The table below lists the density, estimated Vickers hardness and elastic constant C13 of 11 crystals of space group P3m1 that contain arsenic, calculated with SevenNet-l3i5 in SevenNet.

| crystal | density (g/cm³) | estimated Vickers hardness (GPa) | C13 (GPa) |
|---|---|---|---|
| Al3Ga3SbAs5 | 4.383 | 4.20 | 36.98 |
| Al2Ga4As3P3 | 4.059 | 5.03 | 35.14 |
| Al3AsP2 | 2.792 | 5.72 | 44.67 |
| In3Sb2As | 5.353 | 2.13 | 28.26 |
| Al2In4As3P3 | 4.415 | 4.52 | 35.19 |
| Ga2SbAs | 5.232 | 3.36 | 26.90 |
| Al6As5P | 3.412 | 4.93 | 39.08 |
| In2SbAs | 5.362 | 2.38 | 28.57 |
| Al2InAsP2 | 3.620 | 4.93 | 31.65 |
| Ga2InSbAs2 | 5.269 | 3.23 | 27.31 |
| GaInAs2 | 5.183 | 3.71 | 31.85 |

Crystals with a higher density generally had a lower estimated Vickers hardness. Al2Ga4As3P3 and Al6As5P went against this trend. Al2Ga4As3P3 had the higher density of the two (4.059 g/cm³ against 3.412 g/cm³), yet its estimated Vickers hardness was higher: 5.03 GPa against 4.93 GPa. These calculations did not establish whether every crystal listed could be made. Some of them existed only on paper.